# Density, degree of spin polarisation near the Fermi level and mean nearest-neighbour distance across crystals that contain vanadium

This table holds calculated values of the density, degree of spin polarisation near the Fermi level and mean nearest-neighbour distance for 12 crystals that contain vanadium. The calculations were done in the unnamed plane-wave code at the r2SCAN level.

| crystal | density (g/cm³) | degree of spin polarisation (%) | mean nearest-neighbour distance (Å) |
|---|---|---|---|
| LiVS2 (P-3m1) | 3.2 | 100 | 2.4842 |
| BaVS3 (P6_3/mmc) | 4.2 | 92 | 2.5703 |
| VO2 (P4_2/mnm) | 4.7 | 100 | 1.9098 |
| VFeO3 (R3c) | 5.2 | 100 | 1.9328 |
| VSbO4 (I-4m2) | 5.4 | 99 | 1.9855 |
| V2Co4Si3Ge (Amm2) | 6.4 | 21 | 2.3133 |
| ZrNbV2N4 (P4/mmm) | 6.8 | 41 | 2.1547 |
| Nb4VN5 (I4/mmm) | 7.8 | 19 | 2.1460 |
| VCd3 (I4/mmm) | 8.1 | 24 | 2.9756 |
| VTl2CS (P-6m2) | 8.2 | 25 | 2.4932 |
| HfNbV2N4 (P4/mmm) | 8.6 | 36 | 2.1558 |
| VAu (P4/nmm) | 13.3 | 24 | 2.6693 |

For the 3 crystals that contain oxygen, the mean degree of spin polarisation near the Fermi level comes to 100 %. The remaining crystals average 42 %. There is a general tendency for the degree of spin polarisation near the Fermi level to be lower in crystals whose density is higher. An exception appears with HfNbV2N4 and V2Co4Si3Ge. The degree of spin polarisation near the Fermi level of HfNbV2N4 is higher (36 %, against 21 % for V2Co4Si3Ge), even though HfNbV2N4 has the higher density (8.6 g/cm³, against 6.4 g/cm³). We see the same kind of departure when comparing VAu with Nb4VN5. Here VAu has the higher density, 13.3 g/cm³ as opposed to 7.8 g/cm³, and yet its degree of spin polarisation near the Fermi level (24 %) is higher than that of Nb4VN5 (19 %).